For 7 crystals of three elements, the minimum direct gaps were calculated with WC, using PySCF 2.15.1. The results are gathered in the table below. These calculations start from structures that had been relaxed with HSE06, not with the method used for the values themselves. The mean atomic mass follows from the formula alone, so it is not among the calculated results.

```
crystal	minimum direct gap (eV)	mean atomic mass (u)
Ge3PbTe4 (R3m)	0.70	117
Ag2SiTe3 (Cmc2_1)	0.60	104
Al5Sb3Te3 (Pmm2)	0.75	80
ZrSiS4 (I4_1/amd)	1.57	41
ScGa3N4 (P-43m)	2.41	39
ScAl3N4 (P-43m)	3.62	23
ScB3N4 (P-43m)	3.49	17
```

The mean atomic mass and the minimum direct gap tend to move in opposite directions: where the mean atomic mass is higher, the minimum direct gap is mostly smaller. The tendency is not without exceptions. Compare Ge3PbTe4 with Ag2SiTe3: the mean atomic mass of Ge3PbTe4, 117 u, is higher than the 104 u of Ag2SiTe3, and yet the minimum direct gap of Ge3PbTe4, 0.70 eV, is larger than that of Ag2SiTe3, 0.60 eV. The minimum direct gap of ScAl3N4, 3.62 eV, is the largest in the table, while that of Ag2SiTe3, 0.60 eV, is the smallest.